# Change in volume per atom, distance to the site's neighbours and density of states near the Fermi level in point defects in crystals that contain titanium

The table lists the change in volume per atom, distance to the site's neighbours and density of states near the Fermi level of 13 point defects in crystals that contain titanium. All values were calculated with r2SCAN in the unnamed plane-wave code.

\begin{tabular}{lrrrrr}
\hline
crystal & crystal structure & defect & change in volume (\%) & mean distance to neighbours (Å) & DOS within 0.4 eV of the Fermi level (states/eV per atom) \\
\hline
TiN & rock salt & Ni-doped, cell of 32 atoms & -0.224 & 2.123 & 0.41 \\
Ti2Ga & P6\_3/mmc & Ge-doped, cell of 36 atoms & -0.220 & 2.795 & 0.94 \\
TiRu & CsCl type & 6.25\% Mn & -0.126 & 2.691 & 0.30 \\
TiIrO4 & Cmmm & 3.12\% N & 0.216 & 1.959 & 0.34 \\
Ti3CN2 & P-3m1 & 5.56\% B & 0.607 & 2.149 & 0.33 \\
ZrTiPd2Si4 & Pm & As-doped, cell of 32 atoms & 0.661 & 2.665 & 0.34 \\
Ti2AlC & P6\_3/mmc & 12.5\% Sn & 0.815 & 2.991 & 0.36 \\
TiV7Al4C4 & Pm & 7.14\% Nb & 1.528 & 2.128 & 0.50 \\
TiCo2NiSi5 & Imm2 & Zr-doped, cell of 36 atoms & 1.546 & 2.655 & 0.36 \\
Zr3HfTiN5 & R3m & 20\% C & 1.625 & 2.284 & 0.31 \\
HfTi3N4 & Cmmm & Bi-doped, cell of 32 atoms & 4.457 & 2.340 & 0.42 \\
Ti2CN & R-3m & 14.3\% Se & 5.611 & 2.392 & 0.33 \\
Ti4Si5Ge3 & C2 & 20\% Sb & 6.000 & 2.799 & 0.31 \\
\hline
\end{tabular}

In this table the change in volume per atom and the distance to the site's neighbours show no clear relation. Of all entries, Ti2AlC with 12.5% Sn has the largest distance to the site's neighbours: 2.991 Å. At the other end is TiIrO4 with 3.12% N, with 1.959 Å.